Here we have 7 point defects in crystals that contain hydrogen, and for each one the table lists the gap between filled and empty levels and maximum atomic spin moment, which we calculated with LDA in CP2K 2026.2. The structures weren't relaxed again. They had been relaxed with PBEsol before.

```
crystal      crystal structure                                      defect  gap between filled and empty levels (eV)  max. spin moment of an atom (μB)
CrH12IN4Cl2               C2/m          N-on-Cl antisite, cell of 40 atoms                                      1.64                              3.12
PH4F                    P6_3mc                   O-doped, cell of 36 atoms                                      1.23                              0.96
RbCdH2I3O                   Cc                   N-doped, cell of 32 atoms                                      1.17                              0.77
MgH4C4O4                    C2            H interstitial, cell of 27 atoms                                      0.71                              0.66
CsHClF                    Ima2                  Se-doped, cell of 32 atoms                                      0.29                              0.86
RbH                  rock salt                 H vacancy, cell of 31 atoms                                      0.00                              0.17
Na2H6SeSO10                 P1  Na vacancy (site 1 of 2), cell of 39 atoms                                      0.00                              0.22
```

The maximum atomic spin moment spans from 0.17 μB for the H vacancy in RbH up to 3.12 μB for the N-on-Cl antisite in CrH12IN4Cl2. If you sort by maximum atomic spin moment, you'll see that the gap between filled and empty levels mostly goes up along with it, so a larger maximum atomic spin moment tends to come with a larger gap between filled and empty levels. Not every crystal fits, though. Se-doped CsHClF has a maximum atomic spin moment of 0.86 μB against 0.77 μB for N-doped RbCdH2I3O, but its gap between filled and empty levels, at 0.29 eV, is smaller than the 1.17 eV of N-doped RbCdH2I3O.